Current results on ionisation energy and minimum direct gap for films with (100) faces

In this round I calculated ionisation energy and minimum direct gap for 12 films with (100) faces using GPAW with HSE06@PBE, and I list the values here. The starting point was a set of structures relaxed earlier with PBE.

```json
[
  {"crystal": "ZrO2(100)", "crystal structure": "P4_2/mnm", "film": "9.8 Å", "ionisation energy (eV)": 8.78, "minimum direct gap (eV)": 5.876},
  {"crystal": "LiGeBO4(100)", "crystal structure": "I-4", "film": "4.6 Å", "ionisation energy (eV)": 8.31, "minimum direct gap (eV)": 5.610},
  {"crystal": "AlGaO3(100)", "crystal structure": "C2/m", "film": "5.9 Å", "ionisation energy (eV)": 8.18, "minimum direct gap (eV)": 4.704},
  {"crystal": "TaNbO5(100)", "crystal structure": "Pmn2_1", "film": "9.6 Å", "ionisation energy (eV)": 7.43, "minimum direct gap (eV)": 4.191},
  {"crystal": "GaAlN2(100)", "crystal structure": "Pca2_1", "film": "11.0 Å", "ionisation energy (eV)": 6.52, "minimum direct gap (eV)": 3.406},
  {"crystal": "ZnO(100)", "crystal structure": "P4_2/mnm", "film": "5.6 Å", "ionisation energy (eV)": 7.00, "minimum direct gap (eV)": 3.148},
  {"crystal": "YAl3N4(100)", "crystal structure": "C2/m", "film": "14.8 Å", "ionisation energy (eV)": 4.43, "minimum direct gap (eV)": 2.213},
  {"crystal": "LiBeAs(100)", "crystal structure": "P4/nmm", "film": "7.5 Å", "ionisation energy (eV)": 4.45, "minimum direct gap (eV)": 2.172},
  {"crystal": "Pb3SeS2(100)", "crystal structure": "Imm2", "film": "8.6 Å", "ionisation energy (eV)": 5.21, "minimum direct gap (eV)": 1.831},
  {"crystal": "BiSbSe3(100)", "crystal structure": "Pnma", "film": "11.6 Å", "ionisation energy (eV)": 5.66, "minimum direct gap (eV)": 1.573},
  {"crystal": "ZnSb(100)", "crystal structure": "Pbca", "film": "9.4 Å", "ionisation energy (eV)": 5.09, "minimum direct gap (eV)": 1.415},
  {"crystal": "Te5Se(100)", "crystal structure": "P2", "film": "5.8 Å", "ionisation energy (eV)": 5.74, "minimum direct gap (eV)": 1.282}
]
```

On the whole, a larger minimum direct gap is mostly found in the crystals whose ionisation energy is higher. The trend does not hold for Te5Se(100) and YAl3N4(100). Although the ionisation energy of Te5Se(100) is higher (5.74 eV compared with 4.43 eV), its minimum direct gap of 1.282 eV is smaller than the 2.213 eV of YAl3N4(100). The 5 crystals that contain oxygen have a mean minimum direct gap of 4.706 eV, while the others average 1.985 eV. ZrO2(100) comes out with the largest minimum direct gap in the table, 5.876 eV, while the smallest minimum direct gap, 1.282 eV, belongs to Te5Se(100).